# The minimum direct gap and effective hole mass of crystals that contain phosphorus

For 7 crystals that contain phosphorus, the minimum direct gap and effective hole mass were calculated with PBEsol, using GPAW 26.7.0. The table collects the results. The geometries are those obtained by relaxing each crystal with LDA. No calculation enters the mean atomic mass, which is fixed by the formula of each crystal.

| crystal | mean atomic mass (u) | minimum direct gap (eV) | hole mass (mₑ) |
|---|---|---|---|
| B3SbAsP (Imm2) | 43 | 0.540 | 0.2 |
| LiGe3P3 (Pmc2_1) | 45 | 0.992 | 0.4 |
| NaGe3P3 (Pmc2_1) | 48 | 1.337 | 0.6 |
| Al3SbAsP (Imm2) | 51 | 1.176 | 0.2 |
| Al3Ga3As5P (P3m1) | 58 | 1.185 | 0.2 |
| CsGe3P3 (Pmc2_1) | 63 | 1.268 | 1.0 |
| Al3In3As5P (P3m1) | 69 | 0.623 | 0.1 |

The effective hole mass ranges from 0.1 mₑ for Al3In3As5P to 1.0 mₑ for CsGe3P3. There is a tendency for the minimum direct gap to be larger in crystals whose effective hole mass is larger.

LiGe3P3 and Al3Ga3As5P go against the tendency. With 0.4 mₑ against 0.2 mₑ, the effective hole mass of LiGe3P3 is larger, while its minimum direct gap, 0.992 eV, is smaller than that of Al3Ga3As5P, 1.185 eV. A mean effective hole mass of 0.7 mₑ holds for the 3 crystals that contain germanium, against 0.2 mₑ for the rest.